Calculated Poisson's ratio and elastic constant C12 for crystals of space group I4/mmm that contain lead

What follows is a table of Poisson's ratio and elastic constant C12 for 9 crystals of space group I4/mmm that contain lead, computed with MACE-MPA-0 in MACE 0.3.16. The column for mean atomic mass doesn't depend on the calculations at all, only on the formula.

```
crystal     mean atomic mass (u)  Poisson's ratio  C12 (GPa)
Ba2PdPbO4                   81.5             0.31         82
SnPb4Se2S3                 120.2             0.29         47
SnPb4Se5                   134.2             0.29         44
SnPb6Se7                   136.8             0.29         44
Pb5Se4S                    138.4             0.29         43
SrMnPb2                    139.2             0.29         23
Pb3Te2S                    151.5             0.28         36
GaPb2                      161.4             0.41         32
Y2InPb5                    166.1             0.36         30
```

For SrMnPb2 the elastic constant C12 is 23 GPa, the lowest in the set, whereas Ba2PdPbO4 reaches 82 GPa, the highest. Crystals with a higher mean atomic mass mostly have a lower elastic constant C12, though not in every case. GaPb2 goes against this: its mean atomic mass is higher than that of SrMnPb2 (161.4 u against 139.2 u), yet its elastic constant C12 is higher, 32 GPa against 23 GPa.